Crystals of the NiAs type that contain sulfur: calculated density, mean nearest-neighbour distance and lattice parameter c

Listed below are 10 crystals of the NiAs type that contain sulfur together with their density, mean nearest-neighbour distance and lattice parameter c. These quantities were computed at the PBE level, and CP2K was used for all calculations.

| crystal | density (g/cm³) | mean nearest-neighbour distance (Å) | c (Å) |
|---|---|---|---|
| TiS | 4.47 | 2.4785 | 6.448 |
| ZnS | 4.79 | 2.5662 | 5.923 |
| VS | 5.19 | 2.3828 | 6.098 |
| InS | 5.24 | 2.8625 | 7.090 |
| NiS | 5.62 | 2.3792 | 5.207 |
| ZrS | 5.81 | 2.6377 | 7.068 |
| FeS | 5.91 | 2.3142 | 5.110 |
| PbS | 7.19 | 3.0279 | 7.381 |
| LuS | 8.64 | 2.7207 | 6.845 |
| PtS | 11.19 | 2.5682 | 5.579 |

The largest lattice parameter c in the table is found for PbS (7.381 Å), and the smallest for FeS (5.110 Å). Crystals with a larger lattice parameter c tend to have a larger mean nearest-neighbour distance as well. This tendency does not hold for TiS and PtS. Although TiS has the larger lattice parameter c of the two (6.448 Å against 5.579 Å), its mean nearest-neighbour distance, 2.4785 Å, is smaller than that of PtS, 2.5682 Å.

With PBE, the calculated volumes typically exceed the measured ones by a small amount, which leads to slightly underestimated densities.